# Calculated Young's modulus, formation energy and bulk modulus for crystals of space group C2 that contain germanium

Below are 11 crystals of space group C2 that contain germanium. For each, the table gives Young's modulus, formation energy and bulk modulus as calculated with PET-OMat-S in UPET.

```
crystal        Young's modulus (GPa)  formation energy (eV/atom)  bulk modulus (GPa)
MgHg3Ge2Se8                       38                      -0.372                27.0
ZrTi2TaSi6Ge2                    235                      -0.472               134.8
Ti2TaVSi6Ge2                     264                      -0.443               151.0
Ta2NbSi3Ge3                      270                      -0.360               165.3
W2MoSi4Ge2                       286                      -0.159               191.4
Ba4Si7Ge                          69                      -0.337                46.0
Zn2Ge2SbP3                       100                      -0.133                62.8
ZrTi2NbSi6Ge2                    233                      -0.491               132.2
ZrTi2VSi6Ge2                     233                      -0.461               133.8
TiNbSi3Ge                        257                      -0.492               146.7
HfWSi2Ge2                        240                      -0.227               154.8
```

The highest formation energy is that of Zn2Ge2SbP3, at -0.133 eV/atom. The lowest formation energy is that of TiNbSi3Ge, at -0.492 eV/atom. There is no clear link between formation energy and bulk modulus here. Mean formation energy: -0.472 eV/atom for the 5 crystals that contain titanium, -0.265 eV/atom for the rest. For ZrTi2VSi6Ge2 -0.461 eV/atom, ZrTi2NbSi6Ge2 -0.491 eV/atom, ZrTi2TaSi6Ge2 -0.472 eV/atom, only one element differs, going down its group. The formation energy is not monotonic along the series.